For 11 crystals that contain lanthanum, minimum direct gap, maximum zone-centre phonon frequency without LO shift and density were calculated with r2SCAN in the unnamed code. The table sums up what came out. Keep in mind that the mean atomic mass is taken from the formula rather than calculated.

```
crystal     structure  minimum direct gap (eV)  max. phonon at Γ, no LO shift (cm⁻¹)  mean atomic mass (u)  density (g/cm³)
La2Ti2O7        Fd-3m                     3.27                                 716.4                  44.1            5.689
LaN          wurtzite                     1.75                                 387.6                  76.5            5.793
LaTa3O9          Pnma                     3.31                                 906.1                  63.5            8.644
Cs2LiLaCl6      Fm-3m                     5.19                                 274.8                  62.4            3.359
LaYAl2O6         Imm2                     4.67                                 762.7                  37.8            5.943
Ba2LaTaO6         R-3                     4.29                                 785.0                  69.1            7.079
La2O3            Ia-3                     4.05                                 512.3                  65.2            5.875
KLaTi2O6       P4/mmm                     2.49                                 746.1                  37.0            5.149
La2BiClF2        P4mm                     0.47                                 276.8                  93.4            6.812
LaScIn2O6       P-6m2                     2.02                                 605.8                  51.0            5.756
KLaZrTiO6        P2/m                     2.95                                 804.4                  41.3            5.268
```

The largest minimum direct gap in the table belongs to Cs2LiLaCl6, at 5.19 eV, and the smallest to La2BiClF2, at 0.47 eV. We could not find any clear link between minimum direct gap and mean atomic mass in these results.